## Band gap, mean nearest-neighbour distance and density for a set of crystals that contain nitrogen

In the table below, 16 crystals that contain nitrogen are listed together with their band gap, mean nearest-neighbour distance and density, which were calculated with PBE+D3 using Quantum ESPRESSO 7.5. The mean atomic mass is included for reference. It is obtained from the formula, not from the calculations.

| crystal | band gap (eV) | mean nearest-neighbour distance (Å) | mean atomic mass (u) | density (g/cm³) |
|---|---|---|---|---|
| AlB3N4 (Pmm2) | 2.582 | 1.501 | 14 | 2.31 |
| Al4P3N (P-43m) | 0.567 | 2.126 | 27 | 2.56 |
| Ca3PN (Pm-3m) | 0.774 | 2.532 | 33 | 2.68 |
| B4P3N (P-43m) | 0.592 | 1.788 | 19 | 3.09 |
| AlN (zinc blende) | 3.306 | 1.899 | 20 | 3.23 |
| Ca3AsN (Pm-3m) | 0.689 | 2.554 | 42 | 3.31 |
| AlN (P6_3/mmc) | 3.357 | 1.906 | 20 | 3.46 |
| BN (zinc blende) | 4.476 | 1.565 | 12 | 3.49 |
| AlN (NiAs type) | 4.775 | 2.043 | 20 | 3.99 |
| Al2GaN3 (P3m1) | 2.948 | 1.904 | 28 | 4.22 |
| Ca3BiN (Pm-3m) | 0.347 | 2.630 | 69 | 4.97 |
| Al3Ga2InN6 (P31m) | 2.123 | 1.928 | 35 | 4.98 |
| Al3GaIn2N6 (P31m) | 1.504 | 1.944 | 39 | 5.21 |
| InBN2 (P-4m2) | 0.739 | 1.783 | 38 | 6.36 |
| InN (zinc blende) | 0.000 | 2.170 | 64 | 6.80 |
| InN (wurtzite) | 0.000 | 2.167 | 64 | 6.80 |

Ca3BiN is found to have the largest mean nearest-neighbour distance in the table (2.630 Å), while AlB3N4 has the smallest (1.501 Å). A higher mean atomic mass tends to go with a larger mean nearest-neighbour distance in this table. InBN2 and AlN (NiAs type) run against this tendency. Although InBN2 has the higher mean atomic mass (38 u, compared with 20 u for AlN (NiAs type)), its mean nearest-neighbour distance of 1.783 Å is smaller than the 2.043 Å of AlN (NiAs type).